### A look at formation energy, volume per atom and minimum direct gap across crystals of space group R3m

This table lists formation energy, volume per atom and minimum direct gap for 10 crystals of space group R3m, all calculated with PBEsol in Quantum ESPRESSO.

| crystal | formation energy (eV/atom) | volume per atom (Å³) | minimum direct gap (eV) |
|---|---|---|---|
| Mg3HgTe3Se | -0.70 | 31.903 | 0.76 |
| YSc2Al2N5 | -1.62 | 10.638 | 1.21 |
| CsS3F | -0.66 | 34.570 | 1.71 |
| Cs2ZrI3Cl3 | -1.77 | 38.263 | 2.05 |
| Hf4NiPt3Ge4 | -0.93 | 18.380 | 1.31 |
| In2O3 | -1.59 | 13.325 | 0.99 |
| GaInO3 | -1.80 | 11.530 | 1.62 |
| Mg2AsI | -0.64 | 31.192 | 0.68 |
| CaZrNi2Sb2 | -0.76 | 19.712 | 0.83 |
| SrMgSO | -2.08 | 17.326 | 2.24 |

Of all the crystals listed, Mg2AsI comes out with the highest formation energy, -0.64 eV/atom, while SrMgSO has the lowest, -2.08 eV/atom. Minimum direct gap and formation energy mostly pull in opposite directions in this table. One exception is CsS3F against In2O3: CsS3F has the larger minimum direct gap (1.71 eV versus 0.99 eV), but its formation energy is higher, -0.66 eV/atom versus -1.59 eV/atom. Of the crystals listed, 3 contain oxygen. Their formation energy averages -1.82 eV/atom, against -1.01 eV/atom for the remaining ones.